The table holds 14 crystals of three elements. It lists their densities of states near the Fermi level. Quantum ESPRESSO was used to compute these with LDA. The structures used here come from a relaxation with r2SCAN. The mean atomic mass does not come from the calculations. The formula fixes it.

```
crystal            mean atomic mass (u)  DOS within 0.2 eV of the Fermi level (states/eV per atom)
YIn4N5 (I4/mmm)                    61.8                                                      0.130
Hf2Si3N5 (I4/mmm)                  51.1                                                      0.209
Al4Sb3N (P-43m)                    60.9                                                      0.362
Ta2WN3 (P-6)                       98.0                                                      0.385
Zr3TiN4 (Pm-3m)                    47.2                                                      0.397
Sr2PdS3 (Immm)                     63.0                                                      0.428
TaNb4N5 (R-3m)                     62.3                                                      0.474
TiMoN2 (R-3m)                      43.0                                                      0.555
CdCuSe2 (R3m)                      83.5                                                      0.575
LaNi2Ge2 (I4/mmm)                  80.3                                                      0.833
Al4RuMo (Cmmm)                     50.8                                                      0.908
TiCoGe (P-62m)                     59.8                                                      0.934
SrCo2O3 (Cmmm)                     42.2                                                      0.949
Nb3Ga2W3 (R32)                    121.2                                                      1.015
```

No clear link between the mean atomic mass and the density of states near the Fermi level appears in this table. The highest density of states near the Fermi level belongs to Nb3Ga2W3, with 1.015 states/eV per atom. The lowest belongs to YIn4N5, with 0.130 states/eV per atom. The mean density of states near the Fermi level is 0.359 states/eV per atom for the 7 crystals that contain nitrogen. It is 0.806 states/eV per atom for the others. Compare TiMoN2 with SrCo2O3. Their mean atomic masses are close, 43.0 u and 42.2 u. Their densities of states near the Fermi level are not, 0.555 states/eV per atom and 0.949 states/eV per atom.